## Calculated lattice parameter c, lattice parameter b and band gap for crystals of space group Pmmn

Below are the lattice parameter c, lattice parameter b and band gap of 6 crystals of space group Pmmn. All values come from rVV10 calculations run in VASP.

```
crystal   c (Å)  b (Å)  band gap (eV)
LuSBr    7.9485  5.314           2.66
CrSBr    7.9283  4.773           0.34
CoSBr    7.8288  4.471           0.00
GaSBr    7.5907  5.187           1.30
TiClO    7.4578  4.030           0.00
CdHgO2   6.9756  4.826           0.00
```

There is a positive tendency: where the band gap is larger, the lattice parameter c is usually larger. The tendency does not hold for GaSBr and CrSBr. Although GaSBr has a larger band gap (1.30 eV against 0.34 eV), its lattice parameter c is smaller (7.5907 Å against 7.9283 Å).